# Elastic constant C11, formation energy, elastic constant C12 and density calculated for crystals with the zinc-blende structure

In this example, 15 crystals with the zinc-blende structure are compared. Their elastic constant C11, formation energy, elastic constant C12 and density were calculated with r2SCAN, using VASP.

\begin{tabular}{lrrrr}
\hline
crystal & C11 (GPa) & formation energy (eV/atom) & C12 (GPa) & density (g/cm³) \\
\hline
HgTe & 50.4 & -0.1944 & 34.83 & 7.66 \\
CdSe & 63.1 & -0.7526 & 46.43 & 5.50 \\
GaSi & 64.5 & 0.3237 & 69.50 & 3.70 \\
AlSb & 86.1 & -0.2571 & 40.82 & 4.18 \\
GeSn & 90.2 & 0.0303 & 38.16 & 5.52 \\
ZnSe & 90.7 & -0.8471 & 51.67 & 5.27 \\
TaGe & 111.2 & 0.9831 & 90.13 & 8.54 \\
GaAs & 115.9 & -0.4590 & 50.80 & 5.28 \\
BeSe & 134.5 & -0.9406 & 53.09 & 4.24 \\
InN & 177.2 & -0.1136 & 120.16 & 6.83 \\
ScN & 179.5 & -1.8676 & 131.85 & 3.36 \\
SnC & 217.3 & 0.6959 & 96.87 & 6.74 \\
BAs & 290.4 & -0.1069 & 68.23 & 5.19 \\
TaC & 349.7 & -0.2501 & 181.07 & 11.46 \\
BN & 820.6 & -1.3582 & 176.67 & 3.49 \\
\hline
\end{tabular}

It can be seen that elastic constant C12 and elastic constant C11 mostly rise together: the crystals with a higher elastic constant C12 usually have a higher elastic constant C11. An exception to this tendency is formed by GaSi and GaAs. The elastic constant C12 of GaSi is higher (69.50 GPa against 50.80 GPa), yet its elastic constant C11 (64.5 GPa) is lower than that of GaAs (115.9 GPa).

The elastic constant C12 ranges from 34.83 GPa for HgTe to 181.07 GPa for TaC. For the 3 crystals that contain nitrogen, the elastic constant C12 averages 142.89 GPa. The remaining crystals average 68.47 GPa.